Here we collect the maximum gap near the Fermi level and change in volume per atom of 16 point defects in crystals that contain potassium. Every value was calculated with PBEsol, using Quantum ESPRESSO.

| crystal | crystal structure | defect | max. gap near the Fermi level (eV) | change in volume (%) |
|---|---|---|---|---|
| Rb3KZnP2 | R3m | 12.5% Se | 0.6 | 2.7 |
| KH | rock salt | Rb-doped, cell of 32 atoms | 3.2 | 1.5 |
| KCl | CsCl type | Se-doped, cell of 32 atoms | 3.8 | 1.3 |
| KTaO3 | cubic perovskite | 25% Pb | 2.4 | 1.1 |
| KScO2 | R-3m | 25% Hf | 3.7 | 0.8 |
| K9Te3H2F | P-3m1 | Sb-doped, cell of 30 atoms | 2.3 | 0.7 |
| RbK2Cl3 | I4/mmm | S-doped, cell of 30 atoms | 3.8 | 0.5 |
| KBr | CsCl type | Se-doped, cell of 32 atoms | 3.2 | 0.1 |
| K3ZnH5 | I4/mcm | Ba-doped, cell of 36 atoms | 3.0 | -0.2 |
| K2MoO4 | spinel | 25% V | 4.0 | -0.9 |
| KMgF3 | cubic perovskite | Ag-doped, cell of 35 atoms | 4.3 | -0.9 |
| K3NbO8 | I-42m | Na-doped, cell of 48 atoms | 2.8 | -1.6 |
| KTiCuN2 | P-4m2 | 25% Sr | 0.9 | -1.6 |
| KNbO3 | R3m | Re-doped, cell of 35 atoms | 1.3 | -2.3 |
| Rb2KAlF6 | Fm-3m | Na-doped, cell of 40 atoms | 6.6 | -2.7 |
| KLaO2 | R-3m | 25% Zr | 3.0 | -6.5 |

No crystal here goes above the change in volume per atom of Rb3KZnP2 with 12.5% Se, which is 2.7 %, or below that of KLaO2 with 25% Zr, which is -6.5 %. Sorting by maximum gap near the Fermi level leaves the change in volume per atom scattered without a clear pattern.